Take 10 films that contain rhenium. Their density of states near the Fermi level and work function were worked out with PBEsol in VASP, and that is what the table shows.

\begin{tabular}{lrrrr}
\hline
crystal & crystal structure & film & DOS within 0.2 eV of the Fermi level (states/eV per atom) & work function (eV) \\
\hline
PtRuRe2Si2(100) & Pmn2\_1 & 7.9 Å & 0.71 & 5.066 \\
ReWMo(110) & – & 9 Å, Re at the surface & 0.95 & 5.013 \\
IrRe3(100) & I4/mmm & 7.7 Å & 1.02 & 4.986 \\
MnGa2Ni4Re(100) & – & 8 Å, Re at the surface & 1.03 & 4.980 \\
ReMo2(001) & Fmmm & 6.6 Å & 1.21 & 4.817 \\
Re2Si(001) & I4/mmm & 9.5 Å & 0.95 & 4.771 \\
ReSb4(010) & P-1 & 19.4 Å & 0.45 & 4.516 \\
VReSi4(100) & C2/m & 7.7 Å & 0.68 & 4.503 \\
ReMo4(100) & C2/m & 19.1 Å & 0.84 & 4.182 \\
LuAlNiRe(110) & F-43m & 8.9 Å & 1.04 & 3.243 \\
\hline
\end{tabular}

Knowing the density of states near the Fermi level of a crystal here doesn't tell you much about its work function, since the two aren't related in any obvious way. The density of states near the Fermi level of IrRe3(100) is 1.02 states/eV per atom and that of LuAlNiRe(110) is 1.04 states/eV per atom, about the same. Their work functions, though, come out quite different: 4.986 eV and 3.243 eV. PtRuRe2Si2(100) comes out with the largest work function in the table, 5.066 eV, while LuAlNiRe(110) has the smallest, 3.243 eV.